In this section I turn to 11 crystals of space group P3m1 that contain sulfur. Their band gap and volume per atom, as listed below, come from calculations with TPSS that I carried out in VASP 6.6.1.

| crystal | band gap (eV) | volume per atom (Å³) |
|---|---|---|
| Hg3TeSeS | 0.000 | 31.4 |
| Hg2SeS | 0.000 | 28.9 |
| Zn2HgSeS2 | 0.148 | 23.1 |
| Cd2HgSeS2 | 0.157 | 27.6 |
| Cd3TeSeS | 0.199 | 30.5 |
| Mg2HgSeS2 | 0.787 | 25.4 |
| Cd2SeS | 0.901 | 27.9 |
| AgGaS2 | 0.944 | 19.1 |
| Mg3HgSe2S2 | 1.258 | 25.8 |
| Zn2SeS | 1.659 | 21.5 |
| AlAgS2 | 1.872 | 18.5 |

- Of the crystals in the table, Hg3TeSeS has the largest volume per atom, 31.4 Å³, and AlAgS2 the smallest, 18.5 Å³.
- Looking down the table, I see that the crystals with a larger band gap mostly show a smaller volume per atom.
- Consider Cd2SeS and Zn2HgSeS2. The band gap is 0.901 eV for Cd2SeS and 0.148 eV for Zn2HgSeS2, so Cd2SeS has the larger band gap. Its volume per atom, however, is larger: 27.9 Å³, as against 23.1 Å³.
- I have separated the 3 crystals that contain cadmium from the rest. Their mean volume per atom is 28.7 Å³, against 24.2 Å³ for the others.

Whether all of these crystals can be synthesised is not something these calculations reveal, and some of them exist only on paper.